Mean nearest-neighbour distance, density of states near the Fermi level, surface energy and work function in films with (110) faces that contain rhenium

We use VASP to calculate, with PBEsol, the mean nearest-neighbour distance, density of states near the Fermi level, surface energy and work function of 7 films with (110) faces that contain rhenium. The table collects the results.

<table>
<tr><th>crystal</th><th>crystal structure</th><th>film</th><th>mean nearest-neighbour distance (Å)</th><th>DOS within 0.2 eV of the Fermi level (states/eV per atom)</th><th>surface energy (J/m²)</th><th>work function (eV)</th></tr>
<tr><td>ReTe2(110)</td><td>Pa-3</td><td>6.9 Å</td><td>2.5816</td><td>1.061</td><td>1.1</td><td>4.5</td></tr>
<tr><td>Re2Si(110)</td><td>I4/mmm</td><td>10.3 Å</td><td>2.5152</td><td>0.629</td><td>2.9</td><td>4.7</td></tr>
<tr><td>PtReTe2S2(110)</td><td>Imm2</td><td>10.2 Å</td><td>2.4179</td><td>0.379</td><td>0.4</td><td>5.0</td></tr>
<tr><td>TaReTe2S2(110)</td><td>Imm2</td><td>10.2 Å</td><td>2.4702</td><td>0.476</td><td>0.6</td><td>4.7</td></tr>
<tr><td>Hf2ZnRe(110)</td><td>Heusler</td><td>9.2 Å</td><td>2.7357</td><td>0.738</td><td>2.1</td><td>4.4</td></tr>
<tr><td>TaRe2(110)</td><td>I4/mmm</td><td>4.5 Å</td><td>2.5322</td><td>0.821</td><td>2.9</td><td>4.6</td></tr>
<tr><td>LuAlNiRe(110)</td><td>F-43m</td><td>4.4 Å</td><td>2.5334</td><td>0.943</td><td>1.3</td><td>3.1</td></tr>
</table>

The density of states near the Fermi level is highest for ReTe2(110) and lowest for PtReTe2S2(110): 1.061 states/eV per atom against 0.379 states/eV per atom. On the whole, the crystals with the higher density of states near the Fermi level have the smaller work function. The tendency fails for ReTe2(110) against Hf2ZnRe(110): the density of states near the Fermi level of ReTe2(110) is higher (1.061 states/eV per atom versus 0.738 states/eV per atom), and still its work function is larger (4.5 eV versus 4.4 eV).